**Calculated density, mean nearest-neighbour distance and formation energy of crystals of space group C2/c**

MACE calculations with MACE-MPA-0 supplied the density, mean nearest-neighbour distance and formation energy of the 14 crystals of space group C2/c tabulated below. The column of mean atomic masses is taken from the formulas and not from the calculations.

| crystal | density (g/cm³) | mean nearest-neighbour distance (Å) | formation energy (eV/atom) | mean atomic mass (u) |
|---|---|---|---|---|
| K2CO3 | 2.29 | 1.797 | -1.93 | 23 |
| LiMgBO3 | 2.63 | 1.614 | -2.56 | 15 |
| NaMgBO3 | 2.83 | 1.699 | -2.55 | 18 |
| Mg2Zn | 3.20 | 2.914 | -0.02 | 38 |
| RbFeS2 | 3.41 | 2.443 | -0.78 | 51 |
| Na2LiAgO2 | 3.47 | 2.129 | -1.11 | 32 |
| Zn3P2O8 | 3.57 | 1.637 | -2.11 | 30 |
| CaAg2O2 | 5.06 | 2.135 | -1.28 | 58 |
| NaLiAg2O2 | 5.19 | 2.116 | -0.92 | 46 |
| Ga2GeO5 | 5.30 | 1.841 | -1.90 | 37 |
| LiTaO3 | 6.27 | 1.978 | -2.83 | 47 |
| SrCuPbO3 | 7.37 | 2.179 | -1.59 | 68 |
| FeNi | 8.31 | 2.502 | -0.01 | 57 |
| TaBiO4 | 9.34 | 2.003 | -2.40 | 76 |

Between LiMgBO3, at 1.614 Å, and Mg2Zn, at 2.914 Å, lie all other mean nearest-neighbour distances of the table. A higher formation energy goes, on the whole, with a larger mean nearest-neighbour distance. Against the trend, Zn3P2O8 combines a higher formation energy than LiTaO3 (-2.11 eV/atom versus -2.83 eV/atom) with a smaller mean nearest-neighbour distance (1.637 Å versus 1.978 Å).